**Worked example: elastic constant C13, maximum zone-centre phonon frequency without LO shift and shear modulus of crystals of space group P3m1**

Here 16 crystals of space group P3m1 are compared by their elastic constant C13, maximum zone-centre phonon frequency without LO shift and shear modulus, each value calculated with PET-OMAD-S as implemented in UPET.

```json
[
  {"crystal": "Ti3V3Al2C4", "C13 (GPa)": 101.0, "max. phonon at Γ, no LO shift (cm⁻¹)": 670.5, "shear modulus (GPa)": 123.22},
  {"crystal": "AlGa2BN4", "C13 (GPa)": 118.2, "max. phonon at Γ, no LO shift (cm⁻¹)": 1096.7, "shear modulus (GPa)": 76.06},
  {"crystal": "InAlN2", "C13 (GPa)": 94.3, "max. phonon at Γ, no LO shift (cm⁻¹)": 701.7, "shear modulus (GPa)": 70.64},
  {"crystal": "Al3GaIn4N8", "C13 (GPa)": 95.0, "max. phonon at Γ, no LO shift (cm⁻¹)": 776.2, "shear modulus (GPa)": 69.80},
  {"crystal": "Al2GaPN2", "C13 (GPa)": 71.9, "max. phonon at Γ, no LO shift (cm⁻¹)": 708.5, "shear modulus (GPa)": 64.60},
  {"crystal": "AlWCN", "C13 (GPa)": 144.8, "max. phonon at Γ, no LO shift (cm⁻¹)": 722.9, "shear modulus (GPa)": 51.48},
  {"crystal": "Ga2BAs3", "C13 (GPa)": 42.1, "max. phonon at Γ, no LO shift (cm⁻¹)": 621.4, "shear modulus (GPa)": 46.03},
  {"crystal": "Al3Ga5As5N3", "C13 (GPa)": 55.8, "max. phonon at Γ, no LO shift (cm⁻¹)": 703.5, "shear modulus (GPa)": 36.63},
  {"crystal": "Ga2InBiP2", "C13 (GPa)": 34.5, "max. phonon at Γ, no LO shift (cm⁻¹)": 344.2, "shear modulus (GPa)": 24.63},
  {"crystal": "Al2GaIn3Sb6", "C13 (GPa)": 26.5, "max. phonon at Γ, no LO shift (cm⁻¹)": 314.6, "shear modulus (GPa)": 22.68},
  {"crystal": "Ge4SnPb", "C13 (GPa)": 28.8, "max. phonon at Γ, no LO shift (cm⁻¹)": 247.6, "shear modulus (GPa)": 22.21},
  {"crystal": "AlIn3Sb3P", "C13 (GPa)": 27.4, "max. phonon at Γ, no LO shift (cm⁻¹)": 307.6, "shear modulus (GPa)": 22.08},
  {"crystal": "AlGaIn4Sb6", "C13 (GPa)": 24.2, "max. phonon at Γ, no LO shift (cm⁻¹)": 298.9, "shear modulus (GPa)": 21.38},
  {"crystal": "Zn3Hg3TeS5", "C13 (GPa)": 42.3, "max. phonon at Γ, no LO shift (cm⁻¹)": 327.1, "shear modulus (GPa)": 20.10},
  {"crystal": "MgZnCdSe3", "C13 (GPa)": 35.0, "max. phonon at Γ, no LO shift (cm⁻¹)": 294.1, "shear modulus (GPa)": 17.27},
  {"crystal": "Cd2Hg2SeS3", "C13 (GPa)": 41.3, "max. phonon at Γ, no LO shift (cm⁻¹)": 279.6, "shear modulus (GPa)": 14.60}
]
```

At the top of the range stands Ti3V3Al2C4, with a shear modulus of 123.22 GPa. At the bottom stands Cd2Hg2SeS3, with 14.60 GPa. Next, set shear modulus against maximum zone-centre phonon frequency without LO shift. On the whole, the crystals with a higher shear modulus are those with a higher maximum zone-centre phonon frequency without LO shift. Compare Ti3V3Al2C4 with AlWCN. With 123.22 GPa against 51.48 GPa, Ti3V3Al2C4 has the higher shear modulus, and still its maximum zone-centre phonon frequency without LO shift is lower: 670.5 cm⁻¹ against 722.9 cm⁻¹.